For 10 films that contain gallium, the minimum direct gap, electron affinity and ionisation energy come from calculations with PBE in GPAW with local orbitals. The table collects them. The crystal structures were relaxed beforehand with another method, PBEsol.

```
crystal         crystal structure                     film  minimum direct gap (eV)  electron affinity (eV)  ionisation energy (eV)
GaSb(10-10)                     –   8 Å, Sb at the surface                    0.744                     3.8                   4.387
GaTlTe2(101)               I4/mcm                   10.5 Å                    0.931                     4.0                   4.494
GaInAsN(11-20)               P3m1                    5.6 Å                    0.794                     4.5                   5.055
GaCuSe2(110)                I-42d                    5.9 Å                    0.979                     4.4                   5.084
Al2GaInP4(010)                 Cm                    9.8 Å                    1.323                     4.4                   5.413
Al4GaP5(100)                  I-4                   13.0 Å                    1.103                     4.6                   5.458
Al2GaInN4(010)                  –  12 Å, Ga at the surface                    1.573                     4.2                   5.532
Al2GaP3(11-20)               P3m1                    7.7 Å                    1.520                     4.2                   5.558
GaAlN2(11-20)                P3m1                    9.4 Å                    2.369                     3.5                   5.830
Ga2O3(10-11)                 R-3c                    8.3 Å                    1.946                     5.4                   7.349
```

The data give no clear trend between the ionisation energy and the electron affinity. At the top of the range in electron affinity is Ga2O3(10-11), with 5.4 eV. At the bottom is GaAlN2(11-20), with 3.5 eV.